## Calculated net spin moment per atom and band gap of crystals that contain sulfur

Below are 7 crystals that contain sulfur. Their net spin moment per atom and band gap were computed at the HSE06 level with VASP. Before these calculations, all structures had been relaxed with r2SCAN. The mean atomic masses require no calculation. They are taken from the formulas.

```
crystal    structure  net moment per atom (μB)  mean atomic mass (u)  band gap (eV)
CrSO6         P4/mmm                       0.3                 22.51            0.0
Fe3SO6            R3                       0.4                 29.56            0.0
ScCr2CuS4     P4/mmm                       0.0                 42.59            0.6
MnS2            Pa-3                       0.3                 39.69            1.2
RbCr5S8         C2/m                       1.1                 42.99            1.7
Cr2CdS4       spinel                       0.9                 49.23            2.0
Rb2Co3S4        Fmmm                       0.3                 52.89            2.5
```

Compare any two crystals in the table. In most cases, the one with the larger band gap also has the higher mean atomic mass. An exception to the trend: MnS2 has a larger band gap than ScCr2CuS4 (1.2 eV against 0.6 eV), but a lower mean atomic mass (39.69 u against 42.59 u).